### Crystals that contain arsenic, with band gaps

Given below are band gaps of 10 crystals that contain arsenic, as calculated with SCAN using GPAW. The crystal structures had been relaxed with a different method, r2SCAN, before these calculations. The mean atomic mass is not a calculated result. It follows from the formula.

```
crystal        structure  mean atomic mass (u)  band gap (eV)
NbRuAs      half-Heusler                 89.63          0.545
Ga3SbAs2            P3m1                 80.13          0.000
Zn3As2             Pn-3m                 69.20          0.000
MgSnAs2              R3m                 73.21          0.000
BaMgAsF           P4/nmm                 63.89          1.911
Al7GaAs8           P-4m2                 53.62          1.741
LiAsF6               R-3                 24.48          6.475
CsMg4AsN2         P4/mmm                 41.63          0.822
ScAl2B5As8            Cm                 47.02          0.432
In4SbAsP2          P-42m                 89.74          0.000
```

A tendency is seen: as the mean atomic mass rises, the band gap mostly falls. Against this trend, the band gap of NbRuAs (0.545 eV) is larger than that of Zn3As2 (0.000 eV), even though the mean atomic mass of NbRuAs (89.63 u) is higher than that of Zn3As2 (69.20 u). Another exception is given by BaMgAsF and CsMg4AsN2. The mean atomic mass of BaMgAsF is higher, at 63.89 u against 41.63 u, but its band gap of 1.911 eV is larger than that of CsMg4AsN2, which is 0.822 eV. Calculations like these leave open whether all of the crystals can be made. Some of them are only known on paper.